# Transverse speed of sound, longitudinal speed of sound and bulk modulus for a set of crystals of space group C2/m

Listed are 7 crystals of space group C2/m together with their transverse speed of sound, longitudinal speed of sound and bulk modulus. The values were calculated in VASP with PBEsol. While the other quantities are calculated, the mean atomic mass is fixed by the chemical formula.

```
crystal,transverse speed of sound (km/s),mean atomic mass (u),longitudinal speed of sound (km/s),bulk modulus (GPa)
KHgSe,1.251,106.2,2.56,26
Ta2O5,2.043,63.1,4.12,67
Mg6TeSe5,3.079,55.7,5.17,62
Zn2GeSn2O8,2.212,43.8,3.98,52
Sc3InN4,4.953,38.2,8.35,203
Ti5VC6,6.227,30.2,10.25,276
ScAlN2,4.768,25.0,9.01,184
```

At the upper end of the transverse speed of sound values stands Ti5VC6, with 6.227 km/s. At the lower end stands KHgSe, with 1.251 km/s. A tendency can be seen for the longitudinal speed of sound to be higher in those crystals whose transverse speed of sound is higher. The tendency does not hold for Zn2GeSn2O8 and Ta2O5. With a transverse speed of sound of 2.212 km/s, Zn2GeSn2O8 exceeds Ta2O5 (2.043 km/s) in this respect, but its longitudinal speed of sound of 3.98 km/s is lower than that of Ta2O5, which is 4.12 km/s.